### Point defects in crystals that contain silicon: calculated distance to the site's neighbours and change in volume per atom

The table below collects the distance to the site's neighbours and change in volume per atom of 10 point defects in crystals that contain silicon, all of which were calculated at the MACE-MPA-0 level with MACE 0.3.16.

| crystal | crystal structure | defect | mean distance to neighbours (Å) | change in volume (%) |
|---|---|---|---|---|
| Ni7Si4 | P-6m2 | 8.33% Al | 2.2899 | 0.851 |
| Si5SnC6 | Cm | 16.7% B | 2.0278 | 2.809 |
| Si5Ge3 | Cmm2 | 2.5% Ga | 2.4217 | 0.282 |
| Si7Ge3Sn2 | P3m1 | 14.3% P | 2.4800 | -0.345 |
| TiNiSi | P4/nmm | 25% V | 2.7327 | -2.308 |
| Ga4SiSnO10 | Amm2 | 10% N | 1.9473 | 0.981 |
| HfSiO4 | P2_1 | Al-doped, cell of 24 atoms | 1.7681 | 7.675 |
| SiGe2Sn | P3m1 | 12.5% As, +2% biaxial strain in the (0001) plane | 2.6312 | -0.030 |
| Si | Ia-3 | H-doped, cell of 32 atoms | 2.3981 | 0.020 |
| HfSi5C6 | Pm | B-doped, cell of 24 atoms | 2.0045 | 1.431 |

TiNiSi with 25% V has the smallest change in volume per atom in the table, -2.308 %, whereas that of Al-doped HfSiO4, 7.675 %, is the largest. In most of these crystals a larger change in volume per atom is matched by a smaller distance to the site's neighbours, although this holds as a tendency rather than a rule. One departure from the trend concerns Si5SnC6 with 16.7% B and Ga4SiSnO10 with 10% N. Although the change in volume per atom of Si5SnC6 with 16.7% B is larger, at 2.809 % compared with 0.981 %, its distance to the site's neighbours is larger, 2.0278 Å against 1.9473 Å.